## Table of band gaps: crystals that contain antimony

Using GPAW, the band gaps of 11 crystals that contain antimony were calculated with r2SCAN+D3(BJ). The results are set out in the table below. All structures had first been relaxed with PBEsol, and the calculations were then done on them. Unlike the other columns, the mean atomic mass was not calculated but taken from the formula.

| crystal | band gap (eV) | mean atomic mass (u) |
|---|---|---|
| AlSb (zinc blende) | 1.52 | 74.37 |
| NaCaSb (P4/nmm) | 1.33 | 61.61 |
| SrMg2Sb2 (P-3m1) | 1.31 | 75.95 |
| Ga3SbP2 (I-4m2) | 0.86 | 65.48 |
| Al2SbP (R3m) | 0.81 | 51.67 |
| Ga6Sb2As3P (P1) | 0.75 | 76.47 |
| GaSb (zinc blende) | 0.53 | 95.74 |
| AlGaInSb3 (P3m1) | 0.26 | 96.13 |
| In2SbAs (R3m) | 0.00 | 106.58 |
| AlIn2Sb2As (P3m1) | 0.00 | 95.84 |
| Ga6SbAs5 (P3m1) | 0.00 | 76.23 |

Crystals with a larger band gap mostly have a lower mean atomic mass. Not every pair fits, however. For AlSb and Al2SbP the band gap is 1.52 eV and 0.81 eV, and the mean atomic mass is 74.37 u and 51.67 u, so the larger band gap here goes with the higher mean atomic mass. GaSb and Ga6SbAs5 also run against the tendency. Although the band gap of GaSb is larger (0.53 eV, compared with 0.00 eV for Ga6SbAs5), its mean atomic mass is higher, at 95.74 u as opposed to 76.23 u. The 3 crystals that contain indium have a mean band gap of 0.09 eV, the others one of 0.89 eV.